### Point defects in crystals that contain hafnium, change in volume per atom and distance to the site's neighbours

The table holds the change in volume per atom and distance to the site's neighbours of 8 point defects in crystals that contain hafnium. All values are my own calculations with PET-OMAD-S, run in UPET 0.3.1.

```
crystal    crystal structure                                            defect  change in volume (%)  mean distance to neighbours (Å)
HfSnSe2S2                 Cm                                            25% Cl                 2.386                             2.74
Zr2Hf3C5                R-3m                                           6.67% P                 2.518                             2.47
HfC                   I4/mmm    6.25% N, +1% biaxial strain in the (001) plane                −0.200                             2.32
ZrHf6C4N3                R3m                                           8.33% B                 0.570                             2.32
Hf3TiC4                 Cmmm                                          16.7% Nb                −1.517                             2.27
Zr3HfN4                P-3m1                                          16.7% Ti                −2.525                             2.19
HfGeO4                  Cmmm  12.5% F, −0.8% biaxial strain in the (010) plane                −0.200                             2.13
ZrHf3O8                I-42m                                          16.7% Si                −1.126                             1.69
```

Of all entries, HfSnSe2S2 with 25% Cl comes out with the largest distance to the site's neighbours (2.74 Å), while ZrHf3O8 with 16.7% Si has the smallest (1.69 Å). Crystals with a larger change in volume per atom mostly have a larger distance to the site's neighbours as well, though not without exceptions.

HfGeO4 with 12.5% F does not fit this: its change in volume per atom is larger than that of Hf3TiC4 with 16.7% Nb (−0.200 % against −1.517 %), yet its distance to the site's neighbours is smaller (2.13 Å against 2.27 Å). ZrHf3O8 with 16.7% Si and Zr3HfN4 with 16.7% Ti likewise break the pattern. Of the two, ZrHf3O8 with 16.7% Si has the larger change in volume per atom, −1.126 % against −2.525 % for Zr3HfN4 with 16.7% Ti. Even so, the distance to the site's neighbours I obtained for ZrHf3O8 with 16.7% Si, 1.69 Å, is smaller than the 2.19 Å of Zr3HfN4 with 16.7% Ti.